Table of density, estimated Vickers hardness and Poisson's ratio for crystals that contain aluminium

The calculations used SevenNet-0 as implemented in SevenNet 0.13.0. They were carried out for 8 crystals that contain aluminium. The table gives the resulting density, estimated Vickers hardness and Poisson's ratio.

```
crystal,structure,density (g/cm³),estimated Vickers hardness (GPa),Poisson's ratio
Al3P2N,P3m1,2.55,5.6,0.3422
Al7Sb2As2P3,R3m,3.36,3.8,0.3297
Al2PN,P3m1,2.76,5.3,0.3288
Al6Ga2SbP7,Cm,3.06,4.8,0.3223
Al2Ga2SbP3,Pm,3.76,4.4,0.3206
AlGaPN,Pmm2,3.74,5.4,0.3177
Al4As3P,Cm,3.31,5.5,0.2940
Al5BAs6,Pmm2,3.78,5.1,0.2938
```

- The table shows a tendency. A higher Poisson's ratio usually comes with a lower density.
- Al7Sb2As2P3 and Al6Ga2SbP7 go against this tendency. Al7Sb2As2P3 has the higher Poisson's ratio, 0.3297 against 0.3223. Yet its density is higher, 3.36 g/cm³ against 3.06 g/cm³.
- No crystal in the table exceeds the density of Al5BAs6, which is 3.78 g/cm³. None falls below that of Al3P2N, which is 2.55 g/cm³.
- Al6Ga2SbP7 and Al2Ga2SbP3 are close in Poisson's ratio, with 0.3223 and 0.3206. They are far apart in density, with 3.06 g/cm³ and 3.76 g/cm³.